The 12 crystals of four elements in this table are compared by volume per atom, formation energy and density. The calculations used PET-OMAD-S and were run in UPET 0.3.1. The mean atomic mass is not a calculated result. It follows directly from the chemical formula.

```
crystal             mean atomic mass (u)  volume per atom (Å³)  formation energy (eV/atom)  density (g/cm³)
HfTi5CN5 (P3m1)                     41.7                  9.75                       −1.79            7.093
Hf2TiMoN4 (R3m)                     69.6                 10.49                       −1.51           11.013
ScAl2BiN4 (R-3m)                    45.5                 10.90                       −0.85            6.933
ZrHfTi2N2 (Amm2)                    65.6                 13.68                       −1.44            7.959
Cu2AuPdSn2 (Cmcm)                  111.3                 16.95                       −0.20           10.905
Al2SbP2N (I-4m2)                    41.9                 18.15                       −0.22            3.838
GePbSeS (R3m)                       97.7                 23.63                       −0.38            6.867
Cd6Sn2TeSe7 (Pm)                    99.5                 23.87                       −0.44            6.923
CdCu2SnSe4 (Ama2)                   84.3                 24.04                       −0.28            5.820
AlIn2AsP2 (Imm2)                    65.6                 24.46                       −0.30            4.452
Ba3Zr2Te3S4 (I4mm)                  92.1                 30.79                       −1.54            4.968
Ca2YInTe5 (P2_1)                   102.4                 31.03                       −1.16            5.481
```

There is a general tendency for the density to be lower where the volume per atom is larger. Compare CdCu2SnSe4 (volume per atom 24.04 Å³, density 5.820 g/cm³) with Al2SbP2N (volume per atom 18.15 Å³, density 3.838 g/cm³). The volume per atom is larger for CdCu2SnSe4, but the density is higher, contrary to the tendency.

CdCu2SnSe4 has the larger volume per atom, yet it is denser than Al2SbP2N. The reason is the mean atomic mass: 84.3 u for CdCu2SnSe4 against 41.9 u for Al2SbP2N. Density is mean atomic mass divided by volume per atom, so the heavier atoms more than offset the extra volume. Hf2TiMoN4 has the highest density in the table (11.013 g/cm³). The lowest density is found for Al2SbP2N (3.838 g/cm³).